Calculated mean nearest-neighbour distance and work function for films that contain silver

This table contains 7 films that contain silver with their mean nearest-neighbour distance and work function, calculated with AM05 in SIESTA 5.4.2.

| crystal | crystal structure | film | mean nearest-neighbour distance (Å) | work function (eV) |
|---|---|---|---|---|
| Ag3O4(010) | – | 9 Å, O at the surface | 2.031 | 6.0 |
| Li3Ag(110) | Fm-3m | 6.8 Å | 2.688 | 3.0 |
| Li2Ag(0001) | – | 15 Å, Ag at the surface | 2.825 | 3.8 |
| Cu5Ag2Pt7(11-20) | – | 10 Å, Ag at the surface | 2.637 | 4.5 |
| Sr2AgO4(001) | I4/mmm | 6.2 Å | 2.219 | 3.7 |
| Al2CuAg2(001) | Immm | 13.6 Å | 2.667 | 4.0 |
| Ag3NO3(010) | – | 9 Å, N at the surface | 2.024 | 5.4 |

The data show a general tendency for mean nearest-neighbour distance to fall as work function rises. One exception: work function is 4.0 eV for Al2CuAg2(001) and 3.7 eV for Sr2AgO4(001), while mean nearest-neighbour distance is 2.667 Å for Al2CuAg2(001) and 2.219 Å for Sr2AgO4(001), so the mean nearest-neighbour distance of Al2CuAg2(001) is larger despite its larger work function. The largest value of work function belongs to Ag3O4(010) (6.0 eV), the smallest to Li3Ag(110) (3.0 eV). For the 3 entries that contain oxygen, the mean work function is 5.0 eV. It is 3.8 eV for all other entries.